Here are 7 nitrogen vacancies in crystals that contain nitrogen. For each I give the defect formation energy and density of states near the Fermi level as I calculated them at the PBE level with VASP.

| crystal | crystal structure | defect | defect formation energy (eV) | DOS within 0.4 eV of the Fermi level (states/eV per atom) |
|---|---|---|---|---|
| Ti4Al2CN | P-3m1 | N vacancy, cell of 31 atoms | 4.6 | 0.55 |
| Ti5Nb2N7 | C2/m | N vacancy (site 1 of 4), cell of 41 atoms | 2.1 | 0.44 |
| Zr2HfCN2 | P3m1 | N vacancy (next to 3 Hf and 3 Zr), cell of 23 atoms | 3.2 | 0.30 |
| TaNbN2 | Amm2 | N vacancy, +3% biaxial strain in the (11-20) plane, cell of 31 atoms | 2.7 | 0.27 |
| Hf3TiC2N2 | P4mm | N vacancy (next to 2 Hf and 4 Ti), cell of 31 atoms | 2.6 | 0.25 |
| NbN | WC type | N vacancy, cell of 35 atoms | 2.0 | 0.23 |
| AlGaAsN | P3m1 | N vacancy, cell of 35 atoms | 1.2 | 0.20 |

I see a general trend: a higher defect formation energy usually comes with a higher density of states near the Fermi level. One case that goes against this is the N vacancy in TaNbN2 and the N vacancy in Ti5Nb2N7: the N vacancy in TaNbN2 has the higher defect formation energy of the two (2.7 eV against 2.1 eV), yet its density of states near the Fermi level of 0.27 states/eV per atom is lower than the 0.44 states/eV per atom of the N vacancy in Ti5Nb2N7. The spread in defect formation energy is set by the N vacancy in Ti4Al2CN, at 4.6 eV, and the N vacancy in AlGaAsN, at 1.2 eV.

These are neutral defects, with energies referred to the pure elements for the atoms added or removed.